## Table of Poisson's ratio, density, elastic constant C33 and volume per atom across crystals that contain phosphorus

For 9 crystals that contain phosphorus we calculated the Poisson's ratio, density, elastic constant C33 and volume per atom with PET-MAD-S 1.6, using UPET. The results are collected in the table below.

| crystal | structure | Poisson's ratio | density (g/cm³) | C33 (GPa) | volume per atom (Å³) |
|---|---|---|---|---|---|
| BaRh2AsP | I4mm | 0.2761 | 7.20 | 106.94 | 20.7 |
| In4Au3P7 | R3m | 0.3855 | 6.39 | 118.23 | 23.5 |
| GaIn6As5P2 | R3m | 0.3003 | 5.28 | 111.58 | 26.9 |
| Ga3AsPN | P3m1 | 0.2738 | 5.07 | 203.36 | 18.0 |
| In6AsP5 | P3m1 | 0.3029 | 4.86 | 117.11 | 26.1 |
| Ga2AsP | R3m | 0.2363 | 4.74 | 147.18 | 21.5 |
| Ga5As2P3 | R3m | 0.2375 | 4.63 | 151.12 | 21.2 |
| GaBAsP | R3m | 0.2108 | 4.60 | 256.21 | 16.8 |
| Al2GaIn2P5 | R3m | 0.2723 | 3.75 | 146.81 | 22.5 |

The table shows an inverse tendency between elastic constant C33 and Poisson's ratio. A higher elastic constant C33 mostly comes with a lower Poisson's ratio. When In4Au3P7 and BaRh2AsP are compared, the tendency is reversed: In4Au3P7 has the higher elastic constant C33, 118.23 GPa against 106.94 GPa, yet its Poisson's ratio is higher, 0.3855 against 0.2761.

With almost equal elastic constant C33, 118.23 GPa for In4Au3P7 and 117.11 GPa for In6AsP5, the two crystals still differ clearly in Poisson's ratio, at 0.3855 and 0.3029. Of the crystals listed, GaBAsP has the highest elastic constant C33 (256.21 GPa) and BaRh2AsP has the lowest elastic constant C33 (106.94 GPa).